**Calculated electron affinity, ionisation energy and minimum direct gap for sheets that contain selenium**

Calculations with optB88-vdW in SIESTA 5.4.2 gave electron affinity, ionisation energy and minimum direct gap for 9 sheets that contain selenium, as tabulated below. Crystal structures were relaxed beforehand with r2SCAN+D3(BJ).

| crystal | form | electron affinity (eV) | ionisation energy (eV) | minimum direct gap (eV) |
|---|---|---|---|---|
| AlSe | 2 layers | 3.48 | 5.1 | 2.671 |
| Mo2SeS3 | 2 layers | 4.18 | 5.2 | 1.574 |
| WMoSe3S | 2 layers | 4.29 | 5.5 | 1.480 |
| MoSe2 | 3 layers | 4.17 | 5.2 | 1.427 |
| Nb2SeS3Br4 | 3 layers | 4.39 | 5.6 | 1.280 |
| BiSbTe2Se | single layer | 4.54 | 5.3 | 1.117 |
| Bi2Se3 | 2 layers | 4.43 | 5.5 | 1.111 |
| HfSeS | single layer | 5.22 | 6.1 | 0.967 |
| ZrHf3Se8 | 2 layers | 5.28 | 5.9 | 0.630 |

In most pairs of crystals, the one with the larger minimum direct gap has the smaller electron affinity. Mo2SeS3 and MoSe2 run against this tendency. Mo2SeS3 has the larger minimum direct gap, 1.574 eV against 1.427 eV, yet its electron affinity is larger: 4.18 eV against 4.17 eV. Values of minimum direct gap range from 0.630 eV for ZrHf3Se8 to 2.671 eV for AlSe.